Listed are 13 crystals of space group I4/mmm with their formation energy, density and mean nearest-neighbour distance, as calculated with PET-OMat-S in UPET 0.3.1.

```
crystal	formation energy (eV/atom)	density (g/cm³)	mean nearest-neighbour distance (Å)
MnAu2	-0.14	14.72	2.7836
NiCu2Ag	0.12	9.40	2.6200
InAg3	-0.06	9.56	2.9580
Zr2Nb3N5	-1.27	7.67	2.2259
V3Ni2	-0.15	7.36	2.5281
ScNbSi4	-0.19	3.92	2.6210
LuNi2Si2	-0.83	7.99	2.4320
NbAl2	-0.14	4.91	2.7491
CdCu2S2	-0.12	5.90	2.5223
HfCr2N3	-0.89	8.94	2.0420
CaGe4S5	-0.58	3.87	2.6216
Ti2TaNbCo12	-0.23	9.52	2.5328
LaCo2Si2	-0.73	6.44	2.4626
```

A larger mean nearest-neighbour distance generally goes with a higher formation energy in this set. An exception: the mean nearest-neighbour distance of CaGe4S5 is larger than that of CdCu2S2 (2.6216 Å against 2.5223 Å), whereas its formation energy is lower (-0.58 eV/atom against -0.12 eV/atom). The mean nearest-neighbour distance of NiCu2Ag (2.6200 Å) is close to that of CaGe4S5 (2.6216 Å), yet their formation energy differs clearly, 0.12 eV/atom against -0.58 eV/atom.